### Tabulated maximum shift of a host atom and outward shift of the neighbours of silicon vacancies

For 19 silicon vacancies, the maximum shift of a host atom and outward shift of the neighbours were calculated with PBEsol in GPAW 26.7.0. The values are collected in the following table.

```
crystal     crystal structure                                                               defect  max. shift of a host atom (Å)  mean outward shift of neighbours (Å)
SiGeO4                   P2_1                                         Si vacancy, cell of 23 atoms                            0.6                                 -0.27
TiSi4C5                  P3m1                           Si vacancy (site 1 of 4), cell of 39 atoms                            1.3                                  0.25
NbAlSiC                   R3m                                         Si vacancy, cell of 27 atoms                            0.1                                 -0.03
TiSiC2                 P6_3mc                                         Si vacancy, cell of 31 atoms                            1.9                                  0.62
WSi2                   P6_222                                         Si vacancy, cell of 26 atoms                            0.2                                 -0.04
ScNbSi2Te8                 Cm                 Si vacancy (next to 1 Nb and 3 Te), cell of 35 atoms                            0.2                                  0.02
Si14GePb                P-42m                           Si vacancy (site 3 of 5), cell of 31 atoms                            0.6                                 -0.33
W3MoSi6Ge2                 Pm            Si vacancy (next to 2 Ge, 3 Si and 5 W), cell of 23 atoms                            0.2                                 -0.03
TiTaSiGe                 Pmm2                           Si vacancy (8-fold site), cell of 31 atoms                            0.2                                 -0.06
Si9Ge                     R3m                           Si vacancy (site 8 of 9), cell of 39 atoms                            0.8                                 -0.35
Si5Sn3                   Cmm2                           Si vacancy (site 3 of 3), cell of 31 atoms                            0.5                                 -0.26
MoSiC2                 P6_3mc                                         Si vacancy, cell of 31 atoms                            0.3                                  0.21
Si4GeSnC4                P3m1                           Si vacancy (site 3 of 4), cell of 29 atoms                            0.5                                  0.38
SiGe2Sn                 I-42d  Si vacancy, −3% biaxial strain in the (001) plane, cell of 31 atoms                            0.5                                 -0.49
Si4Ge7Sn                 P3m1                           Si vacancy (site 4 of 4), cell of 35 atoms                            0.8                                 -0.40
Si3Ge2                   Imm2                 Si vacancy (next to 1 Ge and 3 Si), cell of 29 atoms                            2.1                                 -0.54
Si5Ge                      Pm                         Si vacancy (site 10 of 10), cell of 23 atoms                            0.8                                  0.18
SrSi2                  P4_332                                         Si vacancy, cell of 23 atoms                            0.4                                 -0.10
SiC                       R3m                           Si vacancy (site 3 of 5), cell of 39 atoms                            0.3                                  0.25
```

The maximum shift of a host atom and the outward shift of the neighbours show no clear relation in this table.